**Densities of states near the Fermi level for a set of crystals of space group Pmmn**

In the table below are the densities of states near the Fermi level of 7 crystals of space group Pmmn. These values were not taken from elsewhere but calculated by us with LDA in Quantum ESPRESSO. Structural relaxation had already been carried out with PBEsol before these values were calculated. We list the mean atomic mass only for reference, since it follows from the chemical formula and not from the calculations.

<table>
<tr><th>crystal</th><th>mean atomic mass (u)</th><th>DOS within 0.2 eV of the Fermi level (states/eV per atom)</th></tr>
<tr><td>InAu3</td><td>176.43</td><td>0.308</td></tr>
<tr><td>In3Sn</td><td>115.79</td><td>0.511</td></tr>
<tr><td>Ag3Sn</td><td>110.58</td><td>0.264</td></tr>
<tr><td>Pd3Sn</td><td>109.49</td><td>0.371</td></tr>
<tr><td>AlAg3</td><td>87.65</td><td>0.305</td></tr>
<tr><td>Cu3Sn</td><td>77.34</td><td>0.272</td></tr>
<tr><td>AlCu3</td><td>54.41</td><td>0.317</td></tr>
</table>

The mean atomic mass and the density of states near the Fermi level do not appear to be connected in any clear way for these crystals.